## Minimum optical phonon frequency and maximum zone-centre phonon frequency without LO shift calculated for crystals that contain silicon

The minimum optical phonon frequency and maximum zone-centre phonon frequency without LO shift of 7 crystals that contain silicon, calculated at the LDA level with GPAW, are listed in the table. The mean atomic mass column is determined by the formula of each crystal, not by the calculations.

| crystal | structure | min. optical phonon at Γ (cm⁻¹) | mean atomic mass (u) | max. phonon at Γ, no LO shift (cm⁻¹) |
|---|---|---|---|---|
| GeSiC2 | P-4m2 | 285.85 | 31 | 798.7 |
| TiSiC2 | P3m1 | 205.84 | 25 | 731.2 |
| CaSi2 | CdI2 type | 193.23 | 32 | 439.6 |
| RuSi | P2_13 | 163.57 | 65 | 452.5 |
| Si2GeSn | Pmm2 | 75.62 | 62 | 453.7 |
| SiGe3 | P3m1 | 53.33 | 61 | 403.6 |
| SiSn | R-3m | 51.59 | 73 | 452.8 |

With 285.85 cm⁻¹, the minimum optical phonon frequency of GeSiC2 is the highest in the set. The lowest minimum optical phonon frequency, 51.59 cm⁻¹, is calculated for SiSn. As a general tendency, crystals whose mean atomic mass is higher have a lower minimum optical phonon frequency. This tendency is not followed by RuSi and SiGe3. Although the mean atomic mass of RuSi is higher (65 u against 61 u), its minimum optical phonon frequency of 163.57 cm⁻¹ is higher than the 53.33 cm⁻¹ of SiGe3.